Collected here are 14 crystals of space group P-6m2 that contain palladium together with their volume per atom, formation energy and density, as calculated in UPET with PET-OMat-S. Unlike the other columns, the mean atomic mass is not calculated but taken from the chemical formula.

| crystal | volume per atom (Å³) | formation energy (eV/atom) | mean atomic mass (u) | density (g/cm³) |
|---|---|---|---|---|
| Pd4SiGe | 14.876 | −0.46 | 87.7 | 9.79 |
| Sr2Cd5Pd5 | 22.193 | −0.43 | 105.8 | 7.92 |
| ZrPd6Si3Ge3 | 16.226 | −0.38 | 79.4 | 8.12 |
| DyFePd4 | 17.697 | −0.37 | 107.3 | 10.07 |
| HfPd6Si3Ge3 | 16.165 | −0.34 | 86.1 | 8.84 |
| TiPd6Si3Ge3 | 16.056 | −0.30 | 76.0 | 7.86 |
| CoNiPd2Ge2 | 13.463 | −0.29 | 79.3 | 9.78 |
| NiPd2IrGe2 | 14.491 | −0.28 | 101.5 | 11.63 |
| InCuPd | 16.375 | −0.22 | 94.9 | 9.63 |
| Co2Pd2SiGe | 13.222 | −0.19 | 71.9 | 9.03 |
| VCo2Pd2Ge | 13.580 | −0.03 | 75.7 | 9.26 |
| AgAu4Pd | 17.753 | −0.02 | 167.0 | 15.62 |
| Co5Pd | 11.723 | 0.05 | 66.8 | 9.47 |
| NiPd | 13.260 | 0.09 | 82.6 | 10.34 |

- The largest volume per atom belongs to Sr2Cd5Pd5 (22.193 Å³) and the smallest to Co5Pd (11.723 Å³).
- On the whole, the mean atomic mass is higher where the volume per atom is larger, although the rule is not strict.
- One exception is ZrPd6Si3Ge3, which has a larger volume per atom than NiPd2IrGe2 (16.226 Å³ against 14.491 Å³) but a lower mean atomic mass (79.4 u against 101.5 u).
- Another counterexample follows from comparing TiPd6Si3Ge3 with NiPd. Although the volume per atom of TiPd6Si3Ge3 is larger (16.056 Å³ against 13.260 Å³), the mean atomic mass of TiPd6Si3Ge3 is lower, with 76.0 u compared with 82.6 u for NiPd.